Formation energy and volume per atom computed for a set of crystals of space group P4_2/mnm

This table gives computed formation energy and volume per atom for 8 crystals of space group P4_2/mnm. The calculations used MACE-MPA-0+D3(BJ) as implemented in MACE 0.3.16.

| crystal | formation energy (eV/atom) | volume per atom (Å³) |
|---|---|---|
| TiO2 | −3.216 | 10.5 |
| Al2TeO6 | −2.418 | 9.8 |
| SrLi4B2O6 | −2.626 | 10.7 |
| SnO2 | −1.937 | 12.3 |
| MgBi2O6 | −1.503 | 13.1 |
| In3Ru | −0.124 | 22.1 |
| HfO2 | −3.764 | 12.6 |
| ZnO | −1.534 | 12.7 |

A higher formation energy usually goes with a larger volume per atom in this set. An exception appears for Al2TeO6 and HfO2. Their formation energies are −2.418 eV/atom and −3.764 eV/atom, so the formation energy of Al2TeO6 is higher. Their volumes per atom are 9.8 Å³ and 12.6 Å³, so the volume per atom of Al2TeO6 is smaller. Among these crystals, the formation energy is highest for In3Ru (−0.124 eV/atom). It is lowest for HfO2 (−3.764 eV/atom).